The following table covers 8 crystals of two elements. Their volumes per atom are not measured values but results of AM05 calculations that I carried out with Quantum ESPRESSO 7.5. The mean atomic mass follows directly from the formula and does not depend on the calculations.

| crystal | structure | volume per atom (Å³) | mean atomic mass (u) |
|---|---|---|---|
| SiSe2 | Fd-3m | 49.61 | 62.01 |
| InSb | wurtzite | 34.89 | 118.29 |
| In2Au | antifluorite | 23.22 | 142.20 |
| Ga2Au | antifluorite | 18.73 | 112.14 |
| Al2Au | antifluorite | 18.00 | 83.64 |
| SrF2 | fluorite | 16.24 | 41.87 |
| ReO3 | ReO3 type | 13.25 | 58.55 |
| Li2O | antifluorite | 8.14 | 9.96 |

- As a tendency, the volume per atom and the mean atomic mass rise together: the crystals whose volume per atom is larger are mostly those whose mean atomic mass is higher.
- SiSe2 does not fit this tendency: its volume per atom is larger than that of In2Au (49.61 Å³ against 23.22 Å³), yet its mean atomic mass is lower (62.01 u against 142.20 u).
- The volume per atom increases steadily along Al2Au 18.00 Å³, Ga2Au 18.73 Å³, In2Au 23.22 Å³, where only one element changes, descending one group.